Here we look at 8 films with (010) faces that contain germanium. For each one, the table gives the work function, density of states near the Fermi level, surface energy and mean nearest-neighbour distance, calculated with PBEsol using GPAW 26.7.0.

```
crystal         crystal structure    film  work function (eV)  DOS within 0.2 eV of the Fermi level (states/eV per atom)  surface energy (J/m²)  mean nearest-neighbour distance (Å)
Ca2AgGe(010)                 Amm2   5.8 Å                3.11                                                       0.69                   0.78                                 2.85
NiPtGe2(010)               P2_1/m   3.6 Å                4.94                                                       0.52                   1.21                                 2.41
PtGe(010)                    Pnma   5.5 Å                4.77                                                       0.46                   1.41                                 2.46
NiPdSiGe(010)              P2_1/m   5.2 Å                4.55                                                       0.41                   1.59                                 2.30
TiGe2(010)                   Fddd   4.3 Å                4.66                                                       0.73                   1.66                                 2.60
HfTiGe2(010)                 Amm2   7.6 Å                3.92                                                       0.77                   1.80                                 2.67
CoPtSiGe(010)              Pmc2_1  12.1 Å                4.71                                                       0.35                   2.01                                 2.31
NbWSi2Ge2(010)                 Cm   6.6 Å                4.57                                                       0.55                   2.49                                 2.56
```

As a general tendency, the mean nearest-neighbour distance is larger where the density of states near the Fermi level is higher. The trend is not followed by NiPtGe2(010) and PtGe(010). The density of states near the Fermi level of NiPtGe2(010) is higher (0.52 states/eV per atom, against 0.46 states/eV per atom for PtGe(010)), while the mean nearest-neighbour distance of NiPtGe2(010), at 2.41 Å, is smaller than the 2.46 Å of PtGe(010). The density of states near the Fermi level runs from 0.35 states/eV per atom for CoPtSiGe(010) up to 0.77 states/eV per atom for HfTiGe2(010).